**Films with (11-20) faces: ionisation energy, minimum direct gap and electron affinity**

The table lists the ionisation energy, minimum direct gap and electron affinity of 15 films with (11-20) faces, calculated with PBEsol in SIESTA. Structural relaxation was done beforehand with r2SCAN, a different method from that of the calculations themselves.

```
crystal,crystal structure,film,ionisation energy (eV),minimum direct gap (eV),electron affinity (eV)
LuZnCuAs2(11-20),P3m1,6.0 Å,4.16,0.424,3.85
NaBiO3(11-20),R-3,11.2 Å,6.65,0.816,5.83
Ga4BSb2As3(11-20),R3m,4.0 Å,5.08,1.550,3.69
Al2SbP(11-20),P3m1,6.1 Å,5.00,0.898,4.43
Ge3Sn(11-20),R3m,"4.2 Å, H-capped",4.81,2.157,3.02
Al3GaBiAs3(11-20),R3m,4.1 Å,5.16,1.843,3.47
NaS(11-20),P6_3/mmc,4.5 Å,3.54,1.876,1.72
AlInSbP(11-20),R3m,6.4 Å,5.03,0.494,4.61
Ga2PN(11-20),P3m1,3.5 Å,5.34,2.248,3.09
Sn3TeSeS(11-20),P3m1,4.2 Å,4.70,1.390,3.58
ScInN2(11-20),P3m1,7.1 Å,4.39,1.523,2.98
In3AsP2(11-20),P3m1,8.4 Å,5.04,1.258,3.78
MgPbSeS(11-20),P-6m2,5.9 Å,4.93,0.601,4.33
ZnS(11-20),wurtzite,3.8 Å,6.44,3.689,2.75
Si2Ge3Sn(11-20),P3m1,"8.1 Å, H-capped",4.47,1.227,3.24
```

The electron affinity ranges from 1.72 eV for NaS(11-20) to 5.83 eV for NaBiO3(11-20). As a rule, a larger electron affinity goes with a smaller minimum direct gap, though the pattern is not strict. One counterexample is NaBiO3(11-20), whose electron affinity of 5.83 eV is larger than that of LuZnCuAs2(11-20) (3.85 eV), although its minimum direct gap, 0.816 eV, is larger than the 0.424 eV of LuZnCuAs2(11-20). Ga4BSb2As3(11-20) is another exception: it has the larger electron affinity (3.69 eV against 3.24 eV for Si2Ge3Sn(11-20)), yet its minimum direct gap is larger, at 1.550 eV compared with 1.227 eV.